The table lists the minimum direct gap and effective electron mass of 8 crystals of space group I-4m2, calculated with r2SCAN in the unnamed code.

| crystal | minimum direct gap (eV) | electron mass (mₑ) |
|---|---|---|
| LuScTa2O8 | 4.5 | 1.2 |
| NbAlSiGeO8 | 4.2 | 1.9 |
| LuScNb2O8 | 4.1 | 1.1 |
| LuScV2O8 | 3.1 | 1.1 |
| ZrTiO4 | 2.9 | 0.8 |
| Mg2ZnSe2S | 2.8 | 0.2 |
| AlGa2As3 | 1.4 | 0.1 |
| Sc2GeTe4 | 0.5 | 0.5 |

Across the table, NbAlSiGeO8 is at the top end of the effective electron mass range with 1.9 mₑ, and AlGa2As3 is at the bottom end with 0.1 mₑ. There is a positive tendency: where the effective electron mass is larger, the minimum direct gap is usually larger. Compare NbAlSiGeO8 and LuScTa2O8: the effective electron mass is 1.9 mₑ for NbAlSiGeO8 and 1.2 mₑ for LuScTa2O8, so NbAlSiGeO8 has the larger effective electron mass. Its minimum direct gap is nevertheless smaller, at 4.2 eV against 4.5 eV.